### Results for crystals that contain zinc: formation energy, mean nearest-neighbour distance and density

The table below lists the formation energy, mean nearest-neighbour distance and density of 14 crystals that contain zinc. I calculated all values with MACE-MPA-0 in MACE.

| crystal | formation energy (eV/atom) | mean nearest-neighbour distance (Å) | density (g/cm³) |
|---|---|---|---|
| HfTaZnRe (F-43m) | -0.17 | 2.790 | 15.174 |
| Mn4Zn3Au (P4/mmm) | 0.03 | 2.653 | 8.723 |
| LaZnNi (P-62m) | -0.39 | 2.766 | 7.273 |
| CaZn5CdNi5 (P3m1) | -0.13 | 2.549 | 7.116 |
| ZnAg2SnO4 (C2/m) | -1.16 | 2.108 | 6.776 |
| ZnBePb2As4 (I-42m) | 0.00 | 2.427 | 6.430 |
| ZrZn4As2N2 (P4/mmm) | -0.26 | 2.206 | 6.338 |
| ZnSe (NiAs type) | -0.41 | 2.686 | 6.186 |
| Zn2CdTe2O (Cm) | -0.65 | 2.281 | 5.950 |
| MgZnCd2O4 (P1) | -1.64 | 2.052 | 5.436 |
| ZnCd2Te3 (P3m1) | -0.48 | 2.785 | 5.413 |
| MgZn4CdO6 (Cm) | -1.69 | 2.012 | 5.242 |
| Zn5Te2SeS2 (C222_1) | -0.63 | 2.480 | 4.909 |
| ZnAl2Se4 (I-4) | -0.85 | 2.434 | 4.145 |

Crystals with a higher formation energy mostly have a higher density as well. One counterexample is ZnCd2Te3 compared with ZnAg2SnO4. Its formation energy is higher (-0.48 eV/atom versus -1.16 eV/atom), while its density is lower (5.413 g/cm³ versus 6.776 g/cm³). The same happens for ZnBePb2As4 and LaZnNi. Of the two, ZnBePb2As4 has the higher formation energy (0.00 eV/atom, compared with -0.39 eV/atom for LaZnNi), and still its density, 6.430 g/cm³, is lower than the 7.273 g/cm³ I get for LaZnNi.